## Calculated density of states near the Fermi level and density of crystals of two elements

For 7 crystals of two elements, the density of states near the Fermi level and density were calculated with r2SCAN, using GPAW 26.7.0. The values are given in the table below.

```
crystal  structure  DOS within 0.2 eV of the Fermi level (states/eV per atom)  density (g/cm³)
ReW      CsCl type                                                      0.810            20.01
LaPb2       P6/mmm                                                      0.633             9.63
Cu3Se2        P4mm                                                      0.526             6.86
AlAg          P2/m                                                      0.312             6.81
Nb3Al5        Pmmm                                                      0.492             5.28
SiSn          Iba2                                                      0.151             4.95
Li2Ga         Cmcm                                                      0.219             2.98
```

The highest density in the table is found for ReW (20.01 g/cm³), the lowest for Li2Ga (2.98 g/cm³). As a rule, the crystals with the higher density of states near the Fermi level are also those with the higher density. Nb3Al5 and AlAg run against this tendency. Although Nb3Al5 has the higher density of states near the Fermi level (0.492 states/eV per atom, compared with 0.312 states/eV per atom for AlAg), its density of 5.28 g/cm³ is lower than the 6.81 g/cm³ of AlAg.